Calculations with PBEsol in VASP 6.6.1 give the volume per atom and density for the 19 crystals of 5 elements in the table below. Unlike the other columns, the mean atomic mass needs no calculation of this kind, since the formula alone fixes it.

| crystal | volume per atom (Å³) | density (g/cm³) | mean atomic mass (u) |
|---|---|---|---|
| Cd3HgTe2SeS (P3m1) | 30.4 | 6.168 | 113.01 |
| Sn4Pb6Te6Se3S (C2) | 30.2 | 7.556 | 137.63 |
| Ag2HgGeTe3Se (Aem2) | 29.8 | 6.611 | 118.84 |
| CsKInAgCl6 (F-43m) | 27.5 | 3.666 | 60.74 |
| Ag2HgSnSe3S (Cm) | 26.4 | 6.310 | 100.50 |
| AlGa2InAs3P (Pm) | 23.3 | 4.778 | 67.12 |
| ZnCu2PbSe2S2 (Fmm2) | 21.8 | 5.927 | 77.72 |
| TaNbTl2S5O (Pmmm) | 20.8 | 6.864 | 85.89 |
| Mg4GeSnSe4O4 (Cm) | 20.6 | 3.841 | 47.75 |
| CaMg5GeSnO2 (Amm2) | 16.6 | 3.860 | 38.49 |
| Sc2V2AlGaAs2 (Pm) | 16.2 | 5.621 | 54.79 |
| Ba2Zr4SnPbO12 (Amm2) | 14.4 | 6.658 | 57.87 |
| Al2GaInAsN3 (Amm2) | 14.4 | 5.121 | 44.43 |
| BaSrZrSnO6 (P4/nmm) | 14.1 | 6.268 | 53.09 |
| SrH2CClO3 (C2/m) | 13.0 | 2.963 | 23.14 |
| ScTaNbAlO8 (Cm) | 12.7 | 5.154 | 39.48 |
| BaCaTiNbO6 (Pmmm) | 12.6 | 5.468 | 41.42 |
| Hf2Mo3SiCN3 (Imm2) | 12.5 | 9.695 | 72.69 |
| SrLi2TaNbO7 (I4mm) | 11.7 | 5.745 | 40.61 |

The volume per atom ranges from 11.7 Å³ for SrLi2TaNbO7 up to 30.4 Å³ for Cd3HgTe2SeS. Crystals with a higher mean atomic mass mostly have a larger volume per atom as well. Hf2Mo3SiCN3 and CaMg5GeSnO2 go against the tendency. Although the mean atomic mass of Hf2Mo3SiCN3 is higher (72.69 u versus 38.49 u), its volume per atom is smaller than that of CaMg5GeSnO2 (12.5 Å³ versus 16.6 Å³). Of the crystals in the table, 3 contain tellurium. Their mean volume per atom is 30.1 Å³, while that of the others is 17.4 Å³.